# The maximum atomic spin moment and volume per atom of crystals of space group Cmce that contain oxygen from calculation

We start with 18 crystals of space group Cmce that contain oxygen. Their maximum atomic spin moment and volume per atom were calculated with PBE+U in VASP, and the table shows the results.

| crystal | max. spin moment of an atom (μB) | volume per atom (Å³) |
|---|---|---|
| Ti2Mn3O8 | 4.6 | 12.0 |
| CsVO2 | 1.9 | 21.6 |
| Y2CoO4 | 2.6 | 12.6 |
| NaSrMnO3 | 3.9 | 15.7 |
| Rb2VO3 | 0.9 | 20.6 |
| Mn2ZnCr2O8 | 4.1 | 11.6 |
| Sr4Fe2O7 | 4.1 | 14.9 |
| RbBaCrO3 | 3.0 | 19.3 |
| Ba2Fe2NiO6 | 4.1 | 15.4 |
| Cr2Ni3O8 | 1.8 | 10.9 |
| RbSrMnO3 | 3.8 | 17.7 |
| Mn2Cd4O7 | 3.8 | 12.9 |
| V2Mn2CrO8 | 4.6 | 12.4 |
| V2Zn3O8 | 0.0 | 11.7 |
| V2Cd4O7 | 1.9 | 13.1 |
| Mg2VCr2O8 | 2.0 | 11.2 |
| MnBBiO4 | 4.6 | 14.8 |
| Sr2Sc2CoO6 | 2.6 | 14.7 |

The maximum atomic spin moment and the volume per atom seem to vary independently in this set of crystals, with no clear pattern linking them. The mean volume per atom is 19.2 Å³ for the 3 crystals that contain rubidium and 13.7 Å³ for all other crystals in the table.